We calculated the band gaps for 14 crystals that contain selenium, using RPBE in VASP, and collected the results in the table that follows. The starting point is a set of structures relaxed with PBE, a different method from the one behind these results. The mean atomic mass isn't a result of the calculations. It follows directly from the formula. Some of these crystals exist only on paper, and calculations of this kind don't show whether all of them can be made.

| crystal | structure | mean atomic mass (u) | band gap (eV) |
|---|---|---|---|
| Zn2SeS | P3m1 | 60.4 | 1.47 |
| Zn3Cd2PbSe6 | Cm | 91.8 | 1.35 |
| Ga2Se3 | Cc | 75.3 | 1.12 |
| Pb2TeSe | R-3m | 155.2 | 0.71 |
| Ge3SnTe2SeS | Pm | 87.9 | 0.68 |
| WSe3 | Pbca | 105.2 | 0.57 |
| Cd4Te3Se | R3m | 113.9 | 0.44 |
| Cd2TeSe | P3m1 | 107.8 | 0.31 |
| Fe6TeSe5 | R32 | 71.5 | 0.16 |
| PtGe3Te2SeS | Pm | 97.4 | 0.00 |
| TaNbSe3 | P2_1/m | 102.2 | 0.00 |
| Sn3Se2 | P2_1/m | 102.8 | 0.00 |
| Ba2ZrHfSe6 | P-3m1 | 101.8 | 0.00 |
| PdSe2 | Pa-3 | 88.1 | 0.00 |

As far as this table goes, the band gap and the mean atomic mass have no clear connection.